Below are 19 crystals that contain scandium with their formation energy and volume per atom. The values come from calculations with PBEsol, run in VASP.

| crystal | formation energy (eV/atom) | volume per atom (Å³) |
|---|---|---|
| ScAuP (P-62m) | -0.82 | 16.8 |
| Sc3RhRu2 (P-3m1) | -0.68 | 16.0 |
| YScF6 (Fm-3m) | -4.05 | 18.2 |
| La2LuScO6 (R3) | -3.48 | 15.9 |
| MgSc2HfO6 (R3) | -3.45 | 11.5 |
| La3YSc4O12 (Pm) | -3.64 | 12.9 |
| ScInSi2O7 (C2/c) | -2.81 | 11.8 |
| BaCaScTaO6 (F-43m) | -3.25 | 13.3 |
| YSc3InN5 (Cmcm) | -1.53 | 12.2 |
| Sc7AlN8 (C2/m) | -1.96 | 10.9 |
| Sc2Al3InCu3O12 (Cm) | -2.25 | 10.8 |
| LuScInN3 (I4mm) | -1.26 | 12.4 |
| ScSnSe2I (I-4m2) | -0.89 | 32.5 |
| Sc2NiBiO6 (R3) | -2.25 | 11.6 |
| Rb2ScAgCl6 (P4/mmm) | -1.78 | 27.2 |
| Sc2TaNbO8 (P2) | -3.24 | 11.6 |
| ScB3N4 (P3m1) | -0.90 | 7.6 |
| ScAuGe (P6_3mc) | -0.79 | 18.2 |
| ScAl3N4 (P3m1) | -1.51 | 11.4 |

Sc3RhRu2 has the highest formation energy in the table, -0.68 eV/atom. YScF6 has the lowest formation energy, -4.05 eV/atom. Knowing the volume per atom of a crystal here says little about its formation energy.